Formation energy and density of crystals of three elements

For 11 crystals of three elements, we calculated the formation energy and density. The calculations used PBEsol and were carried out in CP2K 2026.2.

```
crystal      structure  formation energy (eV/atom)  density (g/cm³)
Ge18SnC5          P31m                       0.503              5.4
InAgSe2          I-42d                      -0.357              5.7
TiVSi4            Amm2                      -0.493              4.3
Ge3Te2Se          C2/m                      -0.170              6.1
Si5Sn2C3            Cm                       0.400              4.2
NbWMo2          P4/mmm                      -0.093             12.1
TaRuN2             P-6                      -0.553             11.9
IrMoSi    half-Heusler                      -0.263             10.7
SrCd4Ir           Pmma                      -0.118              8.7
Zr3TiSe8         I-42m                      -1.032              5.7
TaNbSe5             Pm                      -0.342              5.7
```

For this set of crystals, the formation energy does not track the density. At the top of the formation energy scale sits Ge18SnC5, with 0.503 eV/atom. At the bottom sits Zr3TiSe8, with -1.032 eV/atom.